Computed volumes per atom for crystals of space group Cmmm that contain oxygen

Calculated with PBEsol in VASP, the volumes per atom of 9 crystals of space group Cmmm that contain oxygen are summarized in the following table. Unlike the other columns, the mean atomic mass is obtained from the formula rather than from the calculations.

```
crystal     volume per atom (Å³)  mean atomic mass (u)
Ca8Bi4SO                   28.17                  86.0
ReWO6                      14.88                  58.3
Ba2SrSn3O9                 13.90                  57.5
SrPt3O6                    12.28                  76.9
Hf3WO8                     12.10                  70.6
BiPO4                      11.56                  50.7
Nb3WO8                     11.49                  49.2
V2O5                       11.30                  26.0
TiVO4                      10.04                  27.1
```

Crystals with a larger volume per atom tend to have a higher mean atomic mass as well. Exceptions do occur. ReWO6 has a larger volume per atom than SrPt3O6 (14.88 Å³ against 12.28 Å³), yet its mean atomic mass is lower (58.3 u against 76.9 u).